Crystals that contain magnesium: isotopically pure lattice thermal conductivity at 300 K and volume per atom

UPET calculations at the PET-OMAD-S+D3(BJ) level were carried out for 10 crystals that contain magnesium, and the resulting isotopically pure lattice thermal conductivity at 300 K and volume per atom are tabulated below. No calculation is required for the mean atomic mass, which is determined by the formula.

| crystal | structure | mean atomic mass (u) | lattice thermal conductivity at 300 K, single isotopes (W/(m K)) | volume per atom (Å³) |
|---|---|---|---|---|
| MgCdTe2 | P-4m2 | 98.0 | 3.9 | 32.508 |
| CaMg2Sb2 | P-3m1 | 66.4 | 6.3 | 26.325 |
| MgZnTe2 | P6_3mc | 86.2 | 6.4 | 29.422 |
| BaMg2Sb2 | P-3m1 | 85.9 | 6.7 | 30.123 |
| Mg8Se5S3 | I4/mmm | 42.8 | 8.9 | 18.410 |
| Mg2SiS4 | spinel | 29.3 | 10.6 | 18.012 |
| MgZrN2 | R-3m | 35.9 | 19.9 | 11.008 |
| MgHfN2 | R-3m | 57.7 | 21.0 | 10.804 |
| MgAl2O4 | spinel | 20.3 | 34.6 | 9.362 |
| Mg2SiO4 | spinel | 20.1 | 38.3 | 9.261 |

Of all entries, the isotopically pure lattice thermal conductivity at 300 K is highest for Mg2SiO4 (38.3 W/(m K)) and lowest for MgCdTe2 (3.9 W/(m K)). Crystals with a larger volume per atom tend to have a lower isotopically pure lattice thermal conductivity at 300 K. Against this trend, the isotopically pure lattice thermal conductivity at 300 K of BaMg2Sb2 (6.7 W/(m K)) is higher than that of CaMg2Sb2 (6.3 W/(m K)), even though the volume per atom of BaMg2Sb2 (30.123 Å³) is larger than that of CaMg2Sb2 (26.325 Å³).